Calculated volume per atom and density of elemental crystals

The table below lists the volume per atom and density of 10 elemental crystals, calculated with revPBE+D3(BJ) in GPAW 26.7.0.

| crystal | volume per atom (Å³) | density (g/cm³) |
|---|---|---|
| Bi (bcc) | 29.4 | 11.80 |
| As (P6/mmm) | 23.8 | 5.22 |
| Se (P3_121) | 23.3 | 5.63 |
| Zr (hcp) | 22.0 | 6.88 |
| Ta (bcc) | 17.6 | 17.12 |
| Ag (fcc) | 16.5 | 10.88 |
| Ti (bcc) | 15.8 | 5.02 |
| Ru (hcp) | 13.2 | 12.67 |
| Fe (bcc) | 11.1 | 8.33 |
| C (P6_3/mmc) | 5.6 | 3.56 |

No clear connection between the volume per atom and the density can be seen among these crystals. In these tables, density is computed as mean atomic mass divided by volume per atom. The factor 1.6605 converts from u per Å³ to g/cm³. Among these crystals, Bi has the largest volume per atom, at 29.4 Å³, and C the smallest, at 5.6 Å³.